**Table of band gap, formation energy, effective hole mass and Young's modulus for crystals that contain chlorine**

The table covers 6 crystals that contain chlorine. Each row gives the band gap, formation energy, effective hole mass and Young's modulus as calculated with PBE+D3(BJ) in GPAW 26.7.0.

| crystal | band gap (eV) | formation energy (eV/atom) | hole mass (mₑ) | Young's modulus (GPa) |
|---|---|---|---|---|
| YScCl6 (R3) | 3.918 | -2.363 | 1.4 | 19 |
| AlAgCl4 (C2/m) | 2.924 | -1.216 | 3.0 | 23 |
| MgCdCl4 (C2/m) | 3.922 | -1.605 | 1.5 | 30 |
| AlGaCl6 (C2) | 3.643 | -1.443 | 1.7 | 30 |
| ZrPCl (P3m1) | 1.730 | -1.188 | 1.2 | 54 |
| TiAsCl (P3m1) | 0.514 | -0.924 | 1.7 | 61 |

The Young's modulus ranges from 19 GPa for YScCl6 up to 61 GPa for TiAsCl. There is a tendency for the formation energy to be higher where the Young's modulus is higher. Compare MgCdCl4 with AlAgCl4: at 30 GPa against 23 GPa, the Young's modulus of MgCdCl4 is higher, while its formation energy of -1.605 eV/atom is lower than the -1.216 eV/atom of AlAgCl4.